### Computed values of surface energy and mean nearest-neighbour distance for films with (010) faces that contain germanium

The table lists the surface energy and mean nearest-neighbour distance of 11 films with (010) faces that contain germanium, as calculated with PET-OMAD-S in UPET.

\begin{tabular}{lrrrr}
\hline
crystal & crystal structure & film & surface energy (J/m²) & mean nearest-neighbour distance (Å) \\
\hline
MoGe2(010) & Pnma & 7.0 Å & 2.0 & 2.5437 \\
TiGe2(010) & Fddd & 6.5 Å & 1.5 & 2.5904 \\
GeSnN2(010) & Ima2 & 7.7 Å & 1.1 & 1.9062 \\
ScZrGa2Ge2(010) & Amm2 & 3.9 Å & 1.3 & 2.6753 \\
ZrGeO4(010) & Cmmm & 6.7 Å & 0.9 & 1.9042 \\
Ge3Sn2Te4Se(010) & Cm & 6.3 Å & 0.5 & 2.7196 \\
HfGeO4(010) & Cmmm & 13.4 Å & 1.2 & 1.9193 \\
PdGe(010) & Pnma & 3.6 Å & 1.1 & 2.4628 \\
Pt2SiGe(010) & P2\_1/m & 7.4 Å & 1.5 & 2.3958 \\
ScGe(010) & Cmcm & 10.1 Å & 1.1 & 2.6891 \\
Si2GeSnC2(010) & Cm & 3.4 Å & 1.0 & 1.9276 \\
\hline
\end{tabular}

In this set of crystals, the surface energy does not follow the mean nearest-neighbour distance in any recognizable way. The surface energy ranges from 0.5 J/m² for Ge3Sn2Te4Se(010) to 2.0 J/m² for MoGe2(010).